Calculated with PBE in VASP, the formation energy, volume per atom and maximum atomic spin moment of 8 crystals that contain lanthanum are collected in the table below. The mean atomic mass is not a calculated result but follows from the formula.

| crystal | structure | formation energy (eV/atom) | volume per atom (Å³) | mean atomic mass (u) | max. spin moment of an atom (μB) |
|---|---|---|---|---|---|
| LaMn12Fe | Fm-3c | 0.12 | 12.52 | 61 | 0.0 |
| La2ZrCo10Ni6 | R3m | −0.12 | 13.51 | 69 | 1.4 |
| LaMn2In6Ni | Pmmn | −0.14 | 21.61 | 100 | 3.0 |
| LaCo3Si | P4/nmm | −0.29 | 15.83 | 69 | 1.2 |
| La2Fe4Si3Sb | P4mm | −0.54 | 17.32 | 71 | 0.0 |
| La2Mn3FeSi4 | P-4m2 | −0.55 | 16.94 | 61 | 2.3 |
| Ba2LaNi3O7 | Pmmm | −1.86 | 13.84 | 54 | 0.7 |
| La2CrAlO6 | R-3 | −3.05 | 11.55 | 45 | 2.7 |

Where the mean atomic mass is higher, the volume per atom is usually larger too. Compare La2ZrCo10Ni6 and La2Mn3FeSi4. Although the mean atomic mass of La2ZrCo10Ni6 is higher (69 u against 61 u), its volume per atom (13.51 Å³) is smaller than the 16.94 Å³ of La2Mn3FeSi4. The largest volume per atom in the table belongs to LaMn2In6Ni (21.61 Å³), the smallest to La2CrAlO6 (11.55 Å³).